The following table holds calculated Fermi velocity and density for 17 crystals that contain ruthenium. We run all calculations with LDA in VASP.

```
crystal     structure  mean Fermi velocity (×10⁵ m/s)  density (g/cm³)
RuW            P4/mmm                             6.3             16.5
HfRu        CsCl type                             6.9             14.4
Ru2WMo         P4/mmm                             5.4             14.1
RhRu             P3m1                             4.9             12.9
TaRuCN         P4/mmm                             4.1             12.7
TaAlRu2        P4/mmm                             5.1             12.0
NiCuRu2          P3m1                             3.3             11.1
CuRuMo2          Cmmm                             4.8             10.9
GaRu        CsCl type                             4.9             10.8
Cu3Ru          P4/mmm                             4.4             10.4
NbRuN2           R-3m                             5.7              9.5
TiAlRu2        P4/mmm                             4.0              8.6
AlRu        CsCl type                             5.7              8.2
ScRu        CsCl type                             5.5              7.8
RuSi        rock salt                             3.6              7.6
Al2NiRu       Heusler                             4.6              7.3
Al2Ru    antifluorite                             7.8              5.3
```

The Fermi velocity does not follow the density in any clear way here. Averaging the density gives 8.3 g/cm³ over the 5 crystals that contain aluminium and 11.6 g/cm³ over the others. At the top of the range for density stands RuW with 16.5 g/cm³. At the bottom stands Al2Ru with 5.3 g/cm³.